Using SIESTA 5.4.2 at the vdW-DF-cx level, we computed the degree of spin polarisation near the Fermi level and maximum atomic spin moment of 6 crystals of four elements. The table collects these results. Keep in mind that the geometries come from a rev-vdW-DF2 relaxation carried out beforehand.

| crystal | degree of spin polarisation (%) | max. spin moment of an atom (μB) |
|---|---|---|
| TiSiSnC (R3m) | 11.4 | 0.1 |
| WMoBi2Br2 (P-6m2) | 14.6 | 0.5 |
| VMoTe2Se2 (P3m1) | 41.2 | 0.9 |
| VWTe3Se (P3m1) | 46.3 | 1.0 |
| MnPtTeS (R3m) | 55.0 | 3.3 |
| CrPtTeS (R3m) | 63.9 | 2.8 |

Of the crystals in the table, CrPtTeS has the highest degree of spin polarisation near the Fermi level, 63.9 %, and TiSiSnC has the lowest, 11.4 %. In most cases, the crystal with the larger maximum atomic spin moment also has the higher degree of spin polarisation near the Fermi level. MnPtTeS and CrPtTeS go against this. The maximum atomic spin moment is larger for MnPtTeS (3.3 μB) than for CrPtTeS (2.8 μB), whereas the degree of spin polarisation near the Fermi level of MnPtTeS, 55.0 %, is lower than that of CrPtTeS, 63.9 %.